Change in volume per atom and distance to the site's neighbours of scandium-doped crystals

Calculations with PBEsol in GPAW 26.7.0 gave the change in volume per atom and distance to the site's neighbours of 18 scandium-doped crystals. The table below shows the results.

| crystal | crystal structure | defect | change in volume (%) | mean distance to neighbours (Å) |
|---|---|---|---|---|
| HfB2 | P6/mmm | Sc-doped, cell of 24 atoms | -0.1 | 2.495 |
| SrH2 | fluorite | Sc-doped, cell of 48 atoms | -4.1 | 2.158 |
| CaB2S4 | Cccm | Sc-doped, cell of 42 atoms | -2.2 | 2.798 |
| Li | hcp | Sc-doped, cell of 72 atoms | -0.1 | 3.112 |
| ZrTiC2 | R-3m | Sc-doped, cell of 28 atoms | 1.4 | 2.266 |
| TiNbAlC | P-3m1 | Sc-doped, cell of 32 atoms | 0.9 | 2.220 |
| Ti2Al9W | P4/mmm | Sc-doped, cell of 24 atoms | 1.5 | 2.839 |
| HfNbAlC | P-3m1 | Sc-doped, cell of 32 atoms | 0.2 | 2.247 |
| TiSi2 | Fddd | Sc-doped, cell of 36 atoms | 1.2 | 2.711 |
| YZrHCl | R3m | Sc-doped, cell of 28 atoms | -1.4 | 2.676 |
| Ca2AsCl | P3m1 | Sc-doped, +1.5% biaxial strain in the (0001) plane, cell of 36 atoms | -0.6 | 2.807 |
| NbC | rock salt | Sc-doped, cell of 32 atoms | 0.3 | 2.241 |
| NbSiC2 | P6_3mc | Sc-doped, cell of 32 atoms | 0.6 | 2.145 |
| TiTa2NbAl12 | Pmmm | Sc-doped, cell of 32 atoms | 1.2 | 2.850 |
| Ti4Pt4SiGe3 | Amm2 | Sc-doped, cell of 24 atoms | 1.2 | 2.618 |
| HfC | rock salt | Sc-doped, cell of 32 atoms | 0.0 | 2.324 |
| AlGaIn2S6 | R3 | Sc-doped, cell of 30 atoms | -0.4 | 2.568 |
| Zr3Hf | P6_3/mmc | Sc-doped, cell of 24 atoms | 0.1 | 3.167 |

Of the crystals in the table, Sc-doped Zr3Hf has the largest distance to the site's neighbours, at 3.167 Å. Sc-doped NbSiC2 has the smallest, at 2.145 Å. In this table, the distance to the site's neighbours and the change in volume per atom show no clear relation. The mean distance to the site's neighbours is 2.240 Å for the 6 crystals that contain carbon. It is 2.733 Å for the rest.